# Band gap, lattice parameter a and density across crystals of space group P3m1 that contain selenium

We calculate the band gap, lattice parameter a and density of 14 crystals of space group P3m1 that contain selenium with AM05, running VASP 6.6.1, and collect the results in this table.

```
crystal      band gap (eV)  a (Å)  density (g/cm³)
Mg6TeSeS4              1.3   4.14             2.67
MgHgSe2                0.3   4.31             5.70
InAuSe2                0.0   4.30             6.96
MgCuSe2                0.0   3.98             4.42
MgZnSe2                1.6   4.10             4.20
CdHgSeS                0.0   4.25             6.48
CoPd3Te2SeS            0.0   3.87             8.59
CoPd3Te2Se2            0.0   3.92             8.92
Zn3Te2Se               0.6   4.21             5.57
HgSn2Te2Se             0.0   4.33             7.57
AgSbSe2                0.5   4.69             5.48
CdSn2Te2Se             0.0   4.33             6.71
Zn3Se2S                1.4   3.93             4.97
Zn2SeS                 1.5   3.89             4.79
```

As a rule, though not without exceptions, the band gap is smaller where the density is higher. The tendency does not hold for MgHgSe2 and MgCuSe2. Although MgHgSe2 has a higher density (5.70 g/cm³, against 4.42 g/cm³ for MgCuSe2), its band gap of 0.3 eV is larger than the 0.0 eV of MgCuSe2. The table's highest density belongs to CoPd3Te2Se2 (8.92 g/cm³), its lowest to Mg6TeSeS4 (2.67 g/cm³).